### Films that contain cadmium: ionisation energy, electron affinity and band gap

For 12 films that contain cadmium, the ionisation energy, electron affinity and band gap were calculated with HSE06. The calculations were run in VASP 6.6.1, and the results are collected in the table below. Each crystal structure had first been relaxed using PBE.

```
crystal           crystal structure                     film  ionisation energy (eV)  electron affinity (eV)  band gap (eV)
Cd2HgSeS2(11-20)               P3m1                    8.5 Å                    6.33                   4.297           2.03
Mg4CdO5(010)                   Immm                    8.8 Å                    6.01                   2.507           3.50
MgCd4TeS4(100)                I-4m2                    8.6 Å                    5.77                   3.815           1.95
Cs2CdCl4(100)                I4/mmm                    5.4 Å                    6.98                   2.143           4.83
MgCdTe2(11-20)                  R3m                    7.0 Å                    6.00                   3.381           2.62
CdTe(10-10)                wurtzite                   16.2 Å                    5.78                   3.946           1.83
LiCdAs(110)            half-Heusler                    4.5 Å                    4.70                   3.037           1.67
CdPbTeSe(11-20)                 R3m                    8.7 Å                    5.55                   3.207           2.34
HgCdTe2(11-20)                  R3m                    9.4 Å                    5.60                   4.052           1.55
CdSbS2Cl(001)                  Pnma                    6.4 Å                    6.25                   4.222           2.03
CdGe2Te3(11-20)                   –  13 Å, Cd at the surface                    5.02                   4.081           0.94
MgCd2Te3(11-20)                P3m1                    4.6 Å                    6.09                   3.114           2.98
```

The ionisation energy ranges from 4.70 eV for LiCdAs(110) to 6.98 eV for Cs2CdCl4(100). In general, the ionisation energy rises with the band gap, though not in every case. The tendency does not hold for Mg4CdO5(010) and Cd2HgSeS2(11-20): Mg4CdO5(010) has the larger band gap, 3.50 eV against 2.03 eV, but a lower ionisation energy, 6.01 eV against 6.33 eV.